### Table of volumes per atom for crystals of space group P-62m

The following values of volumes per atom for 14 crystals of space group P-62m are calculated, not measured. The calculations used PBE as implemented in VASP. The mean atomic mass is not a calculated result but follows directly from the formula.

| crystal | volume per atom (Å³) | mean atomic mass (u) |
|---|---|---|
| ZrO5 | 10.3 | 28.5 |
| Mg2Si3N3 | 12.3 | 21.9 |
| P3N2 | 11.8 | 24.2 |
| Ga2BAs3 | 31.3 | 62.5 |
| Ba4Er | 77.8 | 143.3 |
| BiTe5 | 31.8 | 141.2 |
| RbZr2 | 28.5 | 89.3 |
| NdTl2P3 | 30.7 | 107.7 |
| Al4B3P | 13.3 | 21.4 |
| Pr2B | 26.6 | 97.5 |
| Mg2BeS3 | 19.0 | 25.6 |
| Mg5SiN2 | 20.5 | 22.2 |
| Sn5As3 | 25.6 | 102.3 |
| Nb2MoN3 | 10.7 | 54.0 |

The largest volume per atom here belongs to Ba4Er (77.8 Å³), and the smallest to ZrO5 (10.3 Å³). The volume per atom and the mean atomic mass tend to go up and down together across the table. ZrO5 does not follow this pattern: its mean atomic mass is higher than that of Al4B3P (28.5 u against 21.4 u), yet its volume per atom is smaller (10.3 Å³ against 13.3 Å³).